The table lists the degree of spin polarisation near the Fermi level and maximum atomic spin moment of 9 crystals of the CsCl type. All values were calculated with PW91 in FLEUR. The input structures had been relaxed with PBEsol first.

| crystal | degree of spin polarisation (%) | max. spin moment of an atom (μB) |
|---|---|---|
| TiAu | 25.56 | 0.6 |
| InCo | 28.31 | 0.5 |
| CoRu | 50.15 | 1.3 |
| CoSi | 55.21 | 0.5 |
| CoOs | 63.31 | 1.2 |
| MnNi | 64.98 | 3.4 |
| FeNi | 77.66 | 2.7 |
| FePt | 80.04 | 3.0 |
| FePd | 83.17 | 3.0 |

Among the 4 crystals that contain cobalt, the mean maximum atomic spin moment is 0.9 μB. Among the others it is 2.5 μB. A higher degree of spin polarisation near the Fermi level usually goes with a larger maximum atomic spin moment in this table. Not all pairs follow the trend. CoSi has a higher degree of spin polarisation near the Fermi level than TiAu (55.21 % vs. 25.56 %). Its maximum atomic spin moment is smaller, though: 0.5 μB vs. 0.6 μB.